**Table of volume per atom and Young's modulus for crystals of space group C222_1**

Below are 10 crystals of space group C222_1. For each, the volume per atom and Young's modulus were calculated with PET-OMat-S, using UPET 0.3.1.

```
crystal     volume per atom (Å³)  Young's modulus (GPa)
NaLiGa2Se4                 26.99                     28
ZnCdHgSe3                  27.97                     48
Ba2SiGe3                   28.19                     50
SnPb3C2                    25.28                     62
Ga2AgAsSeS                 23.98                     63
In3AsP2                    27.47                     74
YGaSb2                     25.87                     78
Al3As2P                    22.60                    105
TiAl2Co2W                  13.34                    250
Fe3CoB4                     7.94                    341
```

The Young's modulus reaches its maximum for Fe3CoB4 and its minimum for NaLiGa2Se4. The two values are 341 GPa and 28 GPa. The volume per atom and the Young's modulus tend to move in opposite directions. Where the volume per atom is larger, the Young's modulus is mostly lower. Ba2SiGe3 is an exception. Its volume per atom is larger than that of NaLiGa2Se4 (28.19 Å³ against 26.99 Å³). Yet its Young's modulus, 50 GPa, is higher than that of NaLiGa2Se4, 28 GPa. The 3 crystals that contain selenium have a mean Young's modulus of 46 GPa. For the others, the mean is 137 GPa.